## Density of states near the Fermi level and volume per atom, crystals that contain tantalum

17 crystals that contain tantalum with their density of states near the Fermi level and volume per atom, calculated with r2SCAN in VASP.

\begin{tabular}{lrrr}
\hline
crystal & structure & DOS within 0.2 eV of the Fermi level (states/eV per atom) & volume per atom (Å³) \\
\hline
TaPt4Ge & P-6m2 & 0.623 & 15.93 \\
Ba2TaPO6 & P4/mmm & 0.045 & 13.64 \\
HfTaZnPt & P4mm & 0.808 & 17.06 \\
HfTa2W2C5 & C2/m & 0.307 & 11.08 \\
TiTaAlRu & P4mm & 1.086 & 15.91 \\
TaNbSiC & Pmm2 & 0.498 & 14.60 \\
Ta2Ag3 & I4/mmm & 0.704 & 17.31 \\
Ta5NbPtIr & Pmm2 & 0.697 & 17.13 \\
Ta3Nb5 & Pmmm & 1.385 & 18.03 \\
Ta2NbVC4 & P4/mmm & 0.441 & 10.74 \\
Ta3V2N5 & Amm2 & 0.069 & 9.99 \\
TaNbWP3 & Cm & 0.349 & 15.36 \\
TiTa2NbC4 & I-4m2 & 0.305 & 10.95 \\
Ta3Nb2C5 & R-3m & 0.334 & 11.27 \\
HfTa2NbC4 & Pmm2 & 0.307 & 11.45 \\
TaNbVN3 & Amm2 & 0.105 & 10.14 \\
TaNb3P4 & R-3m & 0.721 & 16.19 \\
\hline
\end{tabular}

Ta3Nb5 tops the table in density of states near the Fermi level with 1.385 states/eV per atom, and Ba2TaPO6 comes last with 0.045 states/eV per atom. Where density of states near the Fermi level is higher, volume per atom is mostly larger as well. An exception is Ta2NbVC4: its density of states near the Fermi level is higher than that of Ba2TaPO6 (0.441 states/eV per atom against 0.045 states/eV per atom), yet its volume per atom is smaller (10.74 Å³ against 13.64 Å³). The tendency also fails for TiTaAlRu and Ta5NbPtIr: with a higher density of states near the Fermi level than Ta5NbPtIr (1.086 states/eV per atom against 0.697 states/eV per atom), TiTaAlRu still has a smaller volume per atom (15.91 Å³ against 17.13 Å³). 3 crystals contain vanadium. Their mean density of states near the Fermi level is 0.205 states/eV per atom, that of the others 0.584 states/eV per atom.